# Calculated longitudinal speed of sound, Debye temperature and estimated Vickers hardness of crystals that contain tin

For 10 crystals that contain tin, the longitudinal speed of sound, Debye temperature and estimated Vickers hardness were calculated with GFN1-xTB in tblite 0.8.0. The values are given below.

```
crystal    structure  longitudinal speed of sound (km/s)  elastic Debye temperature (K)  estimated Vickers hardness (GPa)
GeSn           P-3m1                               3.593                          167.6                               1.9
GeSn            Pmma                               4.098                          212.3                               3.2
Ge7Sn3          Imm2                               4.396                          260.0                               4.4
Si3Ge4Sn3        R3m                               4.510                          255.4                               3.6
Ge7Sn         Pmn2_1                               4.513                          265.8                               4.3
SiGe3Sn2      Cmc2_1                               4.564                          258.2                               4.1
Si7Sn3           R3m                               5.502                          335.2                               4.8
Si2Sn       I4_1/amd                               5.539                          324.8                               4.7
Si5Sn           P2/m                               6.495                          409.9                               5.8
Si5Sn         P2_1/m                               6.614                          414.1                               5.9
```

A higher estimated Vickers hardness tends to go with a higher Debye temperature, though not in every case. An exception is Ge7Sn3: its estimated Vickers hardness is higher than that of Ge7Sn (4.4 GPa against 4.3 GPa), yet its Debye temperature is lower (260.0 K against 265.8 K).

Si5Sn (P2_1/m) has the highest estimated Vickers hardness (5.9 GPa) and GeSn (P-3m1) the lowest estimated Vickers hardness (1.9 GPa). The 6 crystals that contain germanium have a mean estimated Vickers hardness of 3.6 GPa, the others one of 5.3 GPa.